This table covers 7 crystals of three elements. It shows maximum zone-centre phonon frequency without LO shift, effective hole mass and lattice thermal conductivity at 300 K. Each value is a PBEsol result from VASP 6.6.1.

```
crystal,structure,"max. phonon at Γ, no LO shift (cm⁻¹)",hole mass (mₑ),lattice thermal conductivity at 300 K (W/(m K))
KNa2As,Heusler,166,0.2,0.83
SrMg2Bi2,P-3m1,226,0.1,4.24
CsZnAs,P-6m2,233,0.2,2.69
KIrS2,P-3m1,345,0.9,19.32
LiMgP,half-Heusler,348,0.4,11.04
TiSnC2,P-4m2,652,0.6,63.79
SrBe2N2,I4/mcm,1050,2.5,14.08
```

Effective hole mass spans from 0.1 mₑ for SrMg2Bi2 to 2.5 mₑ for SrBe2N2. So SrBe2N2 has the largest effective hole mass and SrMg2Bi2 the smallest effective hole mass. Crystals with a higher maximum zone-centre phonon frequency without LO shift mostly have a larger effective hole mass as well. The trend is not strict. Take SrMg2Bi2 and KNa2As. SrMg2Bi2 has the higher maximum zone-centre phonon frequency without LO shift, 226 cm⁻¹ against 166 cm⁻¹. But its effective hole mass is smaller, 0.1 mₑ against 0.2 mₑ.